**Results for films with (001) faces: electron affinity, band gap and ionisation energy**

Using GPAW 26.7.0 and PBEsol, we obtained the electron affinity, band gap and ionisation energy of 7 films with (001) faces, listed in the table that follows.

```
crystal          crystal structure                     film  electron affinity (eV)  band gap (eV)  ionisation energy (eV)
ZrTiO4(001)                 I4_1/a                    5.2 Å                     4.2           3.23                    7.42
K2In3I5(001)                     –   12 Å, K at the surface                     2.4           1.97                    4.37
ZrHfO4(001)                   P2_1                   15.7 Å                     1.5           2.34                    3.81
SiGe(001)                     C2/c          5.6 Å, H-capped                     3.2           2.06                    5.26
Si(001)                    diamond          4.1 Å, H-capped                     3.5           2.07                    5.58
HfO2(001)                     Pbca                    5.0 Å                     4.2           3.12                    7.37
Sr2Ca3Cl10(001)                  –  10 Å, Sr at the surface                     1.5           4.75                    6.23
```

The ionisation energy and the band gap largely go together in this set: a higher ionisation energy usually comes with a larger band gap. Compare SiGe(001) and ZrHfO4(001). SiGe(001) has the higher ionisation energy, 5.26 eV against 3.81 eV, yet the band gap of SiGe(001), at 2.06 eV, is smaller than the 2.34 eV of ZrHfO4(001). The band gap is largest for Sr2Ca3Cl10(001) (4.75 eV) and smallest for K2In3I5(001) (1.97 eV).